Calculated distance to the site's neighbours, change in volume per atom and density of states near the Fermi level for point defects in crystals that contain oxygen

For 9 point defects in crystals that contain oxygen, the table gives the distance to the site's neighbours, change in volume per atom and density of states near the Fermi level as calculated with HSE06 in the unnamed code.

```
crystal   crystal structure                      defect  mean distance to neighbours (Å)  change in volume (%)  DOS within 0.4 eV of the Fermi level (states/eV per atom)
Ba2Nb5O9             P4/mmm  Ca-doped, cell of 32 atoms                            2.880                -1.091                                                        0.1
CaCuO2               P4/mmm  Bi-doped, cell of 32 atoms                            2.490                 1.796                                                        0.1
CdO               rock salt  Bi-doped, cell of 32 atoms                            2.378                 2.687                                                        0.0
Ti2O              CdI2 type  Mn-doped, cell of 27 atoms                            2.309                 0.489                                                        0.2
MgCu2O3                Pmmn                     16.7% C                            2.110                -0.458                                                        0.2
Sr2RuO4              I4/mmm   P-doped, cell of 35 atoms                            2.071                 4.120                                                        0.2
NbO                   Pm-3m                     8.33% W                            2.065                -0.651                                                        0.3
IrO2               P4_2/mnm  Pd-doped, cell of 24 atoms                            1.983                 0.038                                                        0.3
BaRuO3             P6_3/mmc  Sb-doped, cell of 30 atoms                            1.981                 2.599                                                        0.4
```

Distance to the site's neighbours and density of states near the Fermi level mostly run opposite: a larger distance to the site's neighbours usually comes with a lower density of states near the Fermi level. Not all crystals follow this. Ca-doped Ba2Nb5O9 has a larger distance to the site's neighbours than Bi-doped CdO (2.880 Å against 2.378 Å) but a higher density of states near the Fermi level (0.1 states/eV per atom against 0.0 states/eV per atom). Ca-doped Ba2Nb5O9 tops the table in distance to the site's neighbours with 2.880 Å, while Sb-doped BaRuO3 is at the bottom with 1.981 Å.